For 10 crystals that contain arsenic, the density and volume per atom were computed at the SOGGA level with VASP. The values are given in the table. The mean atomic mass was not a result of the calculations but followed from the chemical formula.

\begin{tabular}{lrrrr}
\hline
crystal & structure & density (g/cm³) & volume per atom (Å³) & mean atomic mass (u) \\
\hline
In3AgSbAsSe2 & Pmm2 & 5.8 & 28.995 & 100.87 \\
In3AgAs2Se2 & P-4m2 & 5.7 & 27.497 & 95.01 \\
CdGeAs2 & I-42d & 5.6 & 24.748 & 83.72 \\
Ga4BiAs3 & P-43m & 6.0 & 24.463 & 89.08 \\
Ga4SbAs3 & P-43m & 5.4 & 23.824 & 78.18 \\
Ga4As3P & P-43m & 5.1 & 21.753 & 66.83 \\
Ga6As5N & P31m & 5.6 & 20.088 & 67.25 \\
ScAs & rock salt & 5.1 & 19.683 & 59.94 \\
Sc6AsN5 & P31m & 3.7 & 15.390 & 34.56 \\
TiVAs & P4/nmm & 6.3 & 15.176 & 57.91 \\
\hline
\end{tabular}

Among these crystals, the volume per atom was largest for In3AgSbAsSe2, with 28.995 Å³, and smallest for TiVAs, with 15.176 Å³. The data showed a general tendency for the volume per atom to be larger where the mean atomic mass was higher. The tendency did not hold for Ga4BiAs3 compared with CdGeAs2: with a higher mean atomic mass (89.08 u against 83.72 u), Ga4BiAs3 had a smaller volume per atom, 24.463 Å³ against 24.748 Å³.